For 10 single layers, the ionisation energy, electron affinity and minimum direct gap listed here were obtained from calculations with r2SCAN+rVV10, carried out in VASP. These calculations start from structures that had been relaxed with PBE.

```
crystal	ionisation energy (eV)	electron affinity (eV)	minimum direct gap (eV)
ZrPb3S8	6.923	6.7	0.668
BiSb3Te6	5.295	4.4	1.074
In2S3	7.253	5.8	1.562
Bi2S3	6.714	5.3	1.736
MgSnO2	5.366	2.8	2.644
MoO3	8.896	6.7	3.122
GeSn3O4	5.690	2.6	3.126
AgPb4ClO4	5.911	2.7	3.230
LiAlBr4	7.195	3.4	3.860
LiAlCl4	7.998	2.7	5.400
```

The electron affinity generally decreases as the minimum direct gap increases. Where the minimum direct gap is larger, the electron affinity is for the most part smaller. Compare MoO3 and BiSb3Te6: the minimum direct gap is larger for MoO3 (3.122 eV against 1.074 eV), whereas the electron affinity of MoO3 is larger (6.7 eV against 4.4 eV). This does not follow the tendency. The 3 crystals that contain sulfur have a mean minimum direct gap of 1.322 eV, while the remaining crystals have a mean of 3.208 eV. The values of minimum direct gap lie between 0.668 eV, found for ZrPb3S8, and 5.400 eV, found for LiAlCl4. With respect to minimum direct gap, MoO3 and GeSn3O4 are almost alike, at 3.122 eV and 3.126 eV. With respect to electron affinity, they are not: 6.7 eV against 2.6 eV.